### Calculated elastic constant C12, mean nearest-neighbour distance and Young's modulus of crystals of three elements

For 8 crystals of three elements, the elastic constant C12, mean nearest-neighbour distance and Young's modulus listed here were calculated with r2SCAN, using VASP 6.6.1.

```
crystal      structure  C12 (GPa)  mean nearest-neighbour distance (Å)  Young's modulus (GPa)
SrCd2Sb2         P-3m1       28.8                                 2.99                  53.89
TaNbSi2         P4/mmm      180.2                                 2.57                 191.52
SrMg2P2          P-3m1       34.2                                 2.70                 107.98
AlGaRu2        Heusler      167.7                                 2.59                 289.64
AgBiO2            R-3m       63.5                                 2.14                  53.39
TlMo3N           Pm-3m      133.1                                 2.26                 317.21
Cd3PbTe4         P-43m       32.4                                 2.89                  11.42
GdNiBi    half-Heusler       36.2                                 2.81                 127.42
```

With 180.2 GPa, TaNbSi2 has the highest elastic constant C12 in the table, and SrCd2Sb2 has the lowest, at 28.8 GPa. Broadly, the elastic constant C12 and the mean nearest-neighbour distance move in opposite directions, with some exceptions. One exception is TaNbSi2: its elastic constant C12 is higher than that of AgBiO2 (180.2 GPa against 63.5 GPa), yet its mean nearest-neighbour distance, 2.57 Å, is larger than that of AgBiO2, 2.14 Å.